# Computed values of ionisation energy, minimum direct gap and electron affinity for films with (11-20) faces that contain germanium

For 8 films with (11-20) faces that contain germanium, the ionisation energy, minimum direct gap and electron affinity were calculated with HSE06, using VASP 6.6.1, and the results are collected in the following table. The geometries were taken from an earlier relaxation carried out with PBEsol.

```
crystal            crystal structure                     film  ionisation energy (eV)  minimum direct gap (eV)  electron affinity (eV)
GeSnTeS(11-20)                   R3m                    4.2 Å                    5.22                      1.8                     3.6
SiGe(11-20)                     P3m1          5.9 Å, H-capped                    5.16                      2.2                     3.0
Ge2SnTe2Se(11-20)               P3m1                    8.3 Å                    4.93                      1.1                     3.9
Ge4SnTe4Se(11-20)                R3m                    8.4 Å                    4.86                      1.1                     3.9
Ge4SnTe2S3(11-20)                R3m                    6.0 Å                    4.84                      0.9                     4.0
Ge2Pb3Te5(11-20)                   –  11 Å, Ge at the surface                    4.79                      0.4                     4.4
SiGe3(11-20)                    P3m1         11.8 Å, H-capped                    4.79                      1.8                     3.2
GeSn4Te5(11-20)                 R-3m                    4.4 Å                    4.63                      1.0                     3.6
```

The electron affinity ranges from 3.0 eV for SiGe(11-20) to 4.4 eV for Ge2Pb3Te5(11-20). If the crystals are compared pairwise, the one with the larger electron affinity mostly has the smaller minimum direct gap. Exceptions do occur. For Ge2SnTe2Se(11-20), an electron affinity of 3.9 eV is found together with a minimum direct gap of 1.1 eV, and for GeSn4Te5(11-20), an electron affinity of 3.6 eV together with a minimum direct gap of 1.0 eV. Thus Ge2SnTe2Se(11-20) has the larger electron affinity, but its minimum direct gap is larger.